Comparison of lattice parameter c, band gap and mean nearest-neighbour distance across crystals of space group I4/mcm that contain indium

Listed below are the lattice parameter c, band gap and mean nearest-neighbour distance of 10 crystals of space group I4/mcm that contain indium. None of the values is taken from experiment: each was calculated with PBE, with GPAW used for the runs.

| crystal | c (Å) | band gap (eV) | mean nearest-neighbour distance (Å) |
|---|---|---|---|
| KInTe2 | 7.4259 | 1.016 | 3.067 |
| In2Cu | 5.4692 | 0.000 | 2.812 |
| GaInSe2 | 6.4143 | 0.000 | 2.654 |
| ZnIn2 | 5.5757 | 0.000 | 2.928 |
| In2Ni | 5.4928 | 0.000 | 2.746 |
| RbInTe2 | 7.5161 | 1.144 | 3.080 |
| InTlTe2 | 7.2887 | 0.540 | 3.050 |
| InTe | 7.2024 | 0.000 | 3.039 |
| LiInTe2 | 7.1472 | 0.453 | 2.996 |
| NaInTe2 | 7.2550 | 0.633 | 3.027 |

The series LiInTe2 0.453 eV, NaInTe2 0.633 eV, KInTe2 1.016 eV, RbInTe2 1.144 eV may be considered. A single element is replaced by the next one down its group each time, and the band gap is found to increase at every step. As a rule, though not without exceptions, the band gap is larger for those crystals whose lattice parameter c is larger. An exception to this is found in InTlTe2 and NaInTe2. The lattice parameter c of InTlTe2 is larger (7.2887 Å against 7.2550 Å), yet its band gap is smaller, at 0.540 eV compared with 0.633 eV.